**Crystals that contain barium, calculated minimum optical phonon frequency, elastic constant C11, Poisson's ratio and longitudinal speed of sound**

The table below lists the minimum optical phonon frequency, elastic constant C11, Poisson's ratio and longitudinal speed of sound of 13 crystals that contain barium, calculated with MACE-MPA-0+D3(BJ) in MACE.

```
crystal            structure  min. optical phonon at Γ (cm⁻¹)  C11 (GPa)  Poisson's ratio  longitudinal speed of sound (km/s)
Ba2SrTi3O9              P3m1                            100.7     272.44           0.2745                                6.19
BaHfAs2O8              P-3m1                            -68.8     144.13           0.2670                                4.75
BaTiSO2               P4/mmm                           -339.4     208.37           0.2658                                6.39
BaCaSn2O6             P4/mmm                           -124.1     279.50           0.2627                                6.51
Ba2YBiO6              P4/mmm                           -103.5     196.88           0.2560                                5.40
BaSrSO                P4/mmm                           -162.4     109.50           0.2539                                4.60
BaLi2Ta2O7            I4/mmm                             69.9     271.41           0.2502                                5.35
Ba2HfTiO6             P4/mmm                           -263.6     312.61           0.2441                                6.55
BaTiO3      cubic perovskite                           -199.8     304.05           0.2434                                7.39
Ba2SrTi3O9             P-3m1                           -161.1     336.68           0.2433                                7.59
BaSrTi2O6              Fm-3m                           -139.3     318.37           0.2405                                7.74
Ba2TiSiO6              Fm-3m                            123.8     297.85           0.2380                                7.58
BaSrTeO               P4/mmm                           -146.3      87.63           0.2255                                3.97
```

No clear trend linked the minimum optical phonon frequency to the elastic constant C11 in this set of crystals. With almost equal minimum optical phonon frequencies (-162.4 cm⁻¹ and -161.1 cm⁻¹), BaSrSO and Ba2SrTi3O9 (P-3m1) still came out with clearly different elastic constants C11, 109.50 GPa and 336.68 GPa. In the phonon table, negative frequencies stood for imaginary ones, which meant that the structure was not stable in this form.